This screening covered 6 indium-doped crystals. Their change in volume per atom and distance to the site's neighbours were computed with MACE-MPA-0 in MACE and are collected in the table.

| crystal | crystal structure | defect | change in volume (%) | mean distance to neighbours (Å) |
|---|---|---|---|---|
| MgZnO2 | Cmmm | In-doped, +1.6% biaxial strain in the (001) plane, cell of 32 atoms | 1.640 | 2.10 |
| Y2MgC2 | P-6m2 | In-doped, cell of 35 atoms | 0.244 | 2.23 |
| Co2Si | Pnma | In-doped, cell of 24 atoms | 3.973 | 2.55 |
| Cu2HgSiS4 | Pmn2_1 | In-doped, cell of 32 atoms | -0.171 | 2.58 |
| Cs4Au7Sn2 | R-3m | In-doped, cell of 26 atoms | 0.066 | 2.79 |
| ZnAu | CsCl type | In-doped, cell of 32 atoms | 1.723 | 2.87 |

No clear relation between change in volume per atom and distance to the site's neighbours shows up in this table. In-doped ZnAu has the largest distance to the site's neighbours in the set, at 2.87 Å, while the smallest distance to the site's neighbours belongs to In-doped MgZnO2, at 2.10 Å.